Crystals of three elements and their effective electron mass and minimum direct gap

For 10 crystals of three elements I have computed the effective electron mass and minimum direct gap with MS2, using GPAW 26.7.0. The results are collected in the table below. The geometries come from an earlier relaxation with r2SCAN.

```
crystal                    electron mass (mₑ)  minimum direct gap (eV)
ScInO3 (R32)                            0.346                     3.38
CaZrO3 (cubic perovskite)               0.524                     4.09
Na2HgI4 (I-4)                           0.566                     2.70
HfSnO4 (P-4m2)                          0.290                     2.47
Al8AsP7 (Cm)                            0.322                     1.93
CsAu3Te2 (P-3m1)                        0.305                     2.36
K5AgSe3 (P-62m)                         0.301                     1.40
RbClO3 (R3m)                            1.163                     5.76
B2PN (P-4m2)                            0.350                     1.75
K5CuSe3 (P-62m)                         0.290                     0.81
```

On the whole, crystals with a larger minimum direct gap also have a larger effective electron mass, although the rule is not without exceptions. A counterexample: HfSnO4 (minimum direct gap 2.47 eV, effective electron mass 0.290 mₑ) and B2PN (minimum direct gap 1.75 eV, effective electron mass 0.350 mₑ). The minimum direct gap of HfSnO4 is larger, yet its effective electron mass is smaller.